### Calculated density of states near the Fermi level, density, net spin moment per atom and degree of spin polarisation near the Fermi level for crystals of space group C2/m

VASP 6.6.1 was used to calculate density of states near the Fermi level, density, net spin moment per atom and degree of spin polarisation near the Fermi level at the PBEsol level for 6 crystals of space group C2/m, and the table reports the values obtained.

| crystal | DOS within 0.2 eV of the Fermi level (states/eV per atom) | density (g/cm³) | net moment per atom (μB) | degree of spin polarisation (%) |
|---|---|---|---|---|
| Sr2TaRuO6 | 0.3 | 7.4 | 0.10 | 78.56 |
| SrEuGa8 | 0.4 | 6.6 | 0.69 | 40.18 |
| FePd3 | 0.9 | 11.1 | 1.00 | 59.73 |
| Co3Pd | 1.0 | 10.2 | 1.36 | 72.25 |
| Co6Pd | 1.1 | 9.9 | 1.47 | 72.94 |
| CoNi6 | 1.3 | 9.4 | 0.77 | 76.05 |

Density ranges from 6.6 g/cm³ for SrEuGa8 to 11.1 g/cm³ for FePd3. Crystals with a larger net spin moment per atom mostly have a higher density as well.

Compare Co6Pd (net spin moment per atom 1.47 μB, density 9.9 g/cm³) with FePd3 (net spin moment per atom 1.00 μB, density 11.1 g/cm³). Here the crystal with the larger net spin moment per atom has the lower density. Mean density: 10.4 g/cm³ for the 3 crystals that contain palladium, 7.8 g/cm³ for the remaining crystals.